Below are calculated density of states near the Fermi level and Fermi velocity for 14 crystals of space group Imm2. Method: r2SCAN, program: VASP. Before these calculations, the structures had been relaxed with PBEsol.

| crystal | DOS within 0.2 eV of the Fermi level (states/eV per atom) | mean Fermi velocity (×10⁵ m/s) |
|---|---|---|
| Ta2SeC | 0.16 | 3.79 |
| ZrVN2 | 0.22 | 1.82 |
| ZrMoP2 | 0.23 | 2.77 |
| AlCuPt | 0.27 | 9.80 |
| InAgBi | 0.42 | 9.71 |
| AlNiCu | 0.44 | 6.52 |
| VWN2 | 0.49 | 4.09 |
| NiPtMo | 0.63 | 4.48 |
| VNiPt | 0.75 | 3.82 |
| CoNiPt | 0.75 | 3.80 |
| TiNbMo2 | 0.80 | 4.50 |
| Co3Pd | 0.81 | 3.62 |
| CoNiCu | 0.94 | 2.95 |
| PtRu3 | 1.02 | 4.13 |

Of all the crystals here, Ta2SeC has the lowest density of states near the Fermi level, 0.16 states/eV per atom, and PtRu3 the highest, 1.02 states/eV per atom. Within this table, knowing the density of states near the Fermi level doesn't help much in guessing the Fermi velocity. Splitting the table: 3 crystals contain cobalt, and their mean density of states near the Fermi level is 0.83 states/eV per atom, against 0.49 states/eV per atom for the remaining ones.